Below are the minimum direct gaps of 10 crystals of space group R3m that contain selenium. They were calculated, not measured. The method was LAK, and the program was VASP 6.6.1. The calculations used structures relaxed earlier with PBEsol. Mean atomic masses come from the formulas alone. No calculation was needed for them.

```
crystal,mean atomic mass (u),minimum direct gap (eV)
Cd4TeSeS2,90,0.6
Zn4Se3O,64,0.6
GePb4TeSe4,134,0.8
Cs2SeI3Br3,107,1.7
Mg4Cd3Se3S4,57,2.1
Cd2SeS,84,1.5
Zn3Pb2SeS4,82,1.3
Cd5Te2SeS2,96,0.7
Zn4PbSe5,86,1.5
Zn4TeSe3,78,1.4
```

The mean atomic mass and the minimum direct gap show no clear relation in this table.